# Computed density, bulk modulus and lattice parameter c of crystals of space group Pmc2_1 that contain germanium

For 7 crystals of space group Pmc2_1 that contain germanium, the density, bulk modulus and lattice parameter c given here were computed at the PET-OMat-S level using UPET 0.3.1.

| crystal | density (g/cm³) | bulk modulus (GPa) | c (Å) |
|---|---|---|---|
| NiIrGe2 | 11.09 | 149.78 | 5.54 |
| NiIrSiGe | 10.40 | 168.77 | 5.51 |
| NiRuGe2 | 8.83 | 157.66 | 5.78 |
| TaVGe4 | 8.81 | 137.41 | 6.40 |
| CoPdGe2 | 8.70 | 137.29 | 5.56 |
| ZrPdGe2 | 7.87 | 112.57 | 6.36 |
| ZrCoGe2 | 7.45 | 115.73 | 6.28 |

The bulk moduli range from 112.57 GPa for ZrPdGe2 to 168.77 GPa for NiIrSiGe. A higher bulk modulus usually goes with a higher density in this table. A case that does not fit is the comparison of NiIrSiGe (bulk modulus 168.77 GPa, density 10.40 g/cm³) with NiIrGe2 (bulk modulus 149.78 GPa, density 11.09 g/cm³), where the higher bulk modulus is accompanied by a lower density. The 3 crystals that contain nickel have a mean bulk modulus of 158.74 GPa, compared with 125.75 GPa for the others.